The density of states near the Fermi level and substitution energy in this table were calculated for 7 lithium-doped crystals with r2SCAN. The calculations were run in GPAW.

| crystal | crystal structure | defect | DOS within 0.4 eV of the Fermi level (states/eV per atom) | substitution energy (eV) |
|---|---|---|---|---|
| Al3NiCu | P-3m1 | Li-doped, cell of 30 atoms | 0.190 | 0.8 |
| WSi2 | I4/mmm | Li-doped, cell of 27 atoms | 0.151 | 2.5 |
| MgHfB4 | Pmmm | Li-doped, cell of 24 atoms | 0.215 | 0.3 |
| Al2Cu | I4/mcm | Li-doped, cell of 24 atoms | 0.324 | 0.7 |
| AlRu | CsCl type | Li-doped, cell of 32 atoms | 0.797 | 2.7 |
| Si2GeC | Pmm2 | Li-doped, cell of 32 atoms | 0.255 | -0.4 |
| CdSnB4 | Pmmm | Li-doped, cell of 24 atoms | 0.248 | -1.8 |

The substitution energy does not follow the density of states near the Fermi level in any clear way here. Li-doped AlRu shows the highest density of states near the Fermi level in the table (0.797 states/eV per atom), while the lowest belongs to Li-doped WSi2 (0.151 states/eV per atom). The 3 crystals that contain aluminium have a mean density of states near the Fermi level of 0.437 states/eV per atom, and the others one of 0.217 states/eV per atom.